# Band gaps of crystals that contain zinc

Calculated band gaps for 10 crystals that contain zinc. Method mBJ, program VASP. Geometry from a prior relaxation with LDA. Mean atomic mass is not a calculated result. It follows from the formula.

```
crystal           mean atomic mass (u)  band gap (eV)
Mg4ZnCdO6 (P2/m)                  30.9          4.564
MgZn2S3 (P3m1)                    41.9          4.077
Zn2GeSnO6 (R3)                    41.8          3.817
Zn8SeS7 (P3m1)                    51.7          3.299
CdZnS2 (P-4m2)                    60.5          3.128
ZnCd3S4 (P3m1)                    66.4          2.889
MgZn2Te3 (Imm2)                   89.6          2.877
Zn4CdSe5 (I-4m2)                  76.9          2.663
ZnCdSe2 (P-4m2)                   83.9          2.381
ZnCdTe2 (P-4m2)                  108.2          2.234
```

Where the band gap is larger, the mean atomic mass is mostly lower. Counterexample: band gap of MgZn2S3 is larger than that of Zn2GeSnO6 (4.077 eV, 3.817 eV), yet the mean atomic mass of MgZn2S3 is higher (41.9 u, 41.8 u). Mg4ZnCdO6 has the largest band gap in the table, 4.564 eV. ZnCdTe2 has the smallest, 2.234 eV. 3 crystals contain magnesium. Their mean band gap is 3.839 eV, against 2.916 eV for the rest.